**Germanium-doped crystals, computed change in volume per atom and distance to the site's neighbours**

The table lists the change in volume per atom and distance to the site's neighbours of 16 germanium-doped crystals, calculated with PBEsol in the unnamed code.

```
crystal,crystal structure,defect,change in volume (%),mean distance to neighbours (Å)
Al3In,I4/mmm,"Ge-doped, cell of 36 atoms",-1.19,2.9010
Al6CuRh,P4/mmm,"Ge-doped, cell of 32 atoms",-0.16,2.8024
Hf3Si2,P4/mbm,"Ge-doped, cell of 30 atoms",0.35,2.7395
Cu2AgSn,Pmn2_1,"Ge-doped, cell of 32 atoms",-1.17,2.7333
In7Sb3As4,C2,"Ge-doped, cell of 28 atoms",-1.39,2.6237
Al2In3SbAs4,Cm,"Ge-doped, cell of 30 atoms",-0.29,2.5214
BaSi2,P4_332,"Ge-doped, cell of 48 atoms",0.30,2.4947
Ga2In3As5,R3m,"Ge-doped, cell of 30 atoms",-0.70,2.4911
LaGa2PtIr,Cmme,"Ge-doped, cell of 30 atoms",-0.17,2.4625
Fe2Si,I4/mmm,"Ge-doped, cell of 27 atoms",0.96,2.3862
MgSiP2,I-42d,"Ge-doped, cell of 40 atoms",0.94,2.3599
Mg2Al3GaO8,R-3m,"Ge-doped, cell of 28 atoms",2.87,2.0535
BaSnO3,cubic perovskite,"Ge-doped, cell of 40 atoms",-1.90,1.9585
ZnCdSn2O6,R3,"Ge-doped, cell of 40 atoms",-1.47,1.9357
GaAgBrN,R3m,"Ge-doped, cell of 28 atoms",0.96,1.9145
SrTiO3,I4/mcm,"Ge-doped, cell of 40 atoms",-0.80,1.9111
```

No clear relation between the distance to the site's neighbours and the change in volume per atom is seen in this table. Ge-doped BaSnO3 sits at the bottom in change in volume per atom with -1.90 %. Ge-doped Mg2Al3GaO8 sits at the top with 2.87 %. Of the listed crystals, 3 contain tin. Their mean change in volume per atom is -1.51 %, against 0.13 % for the remainder.